### Calculated values of band gap and volume per atom for crystals that contain gallium

Calculations with AM05 in ABINIT 10.8.3 supply the band gap and volume per atom of 9 crystals that contain gallium, and the table collects the results. Unlike the other columns, the mean atomic mass is not computed from the calculations. It is fixed by the formula alone.

\begin{tabular}{lrrrr}
\hline
crystal & structure & band gap (eV) & mean atomic mass (u) & volume per atom (Å³) \\
\hline
Al5GaN6 & R3 & 3.715 & 24 & 10.60 \\
Al2GaF9 & P-3m1 & 6.209 & 25 & 12.34 \\
AlGaBN3 & P3m1 & 2.784 & 25 & 9.25 \\
GaAlN2 & P3m1 & 2.850 & 31 & 10.99 \\
GaF3 & ReO3 type & 4.258 & 32 & 13.53 \\
GaBSbP & P3m1 & 0.628 & 58 & 19.01 \\
Ga2AsP & P-4m2 & 1.073 & 61 & 21.45 \\
GaAs & zinc blende & 0.435 & 72 & 22.79 \\
Ga2BiAs & P-4m2 & 0.000 & 106 & 27.16 \\
\hline
\end{tabular}

Of all the crystals in the table, Al2GaF9 has the largest band gap, at 6.209 eV, whereas Ga2BiAs has the smallest band gap, at 0.000 eV. A general trend links the two properties, in that a higher mean atomic mass usually comes with a smaller band gap. GaF3 and AlGaBN3 run against this tendency. GaF3 has the higher mean atomic mass (32 u against 25 u), while its band gap of 4.258 eV is larger than the 2.784 eV of AlGaBN3.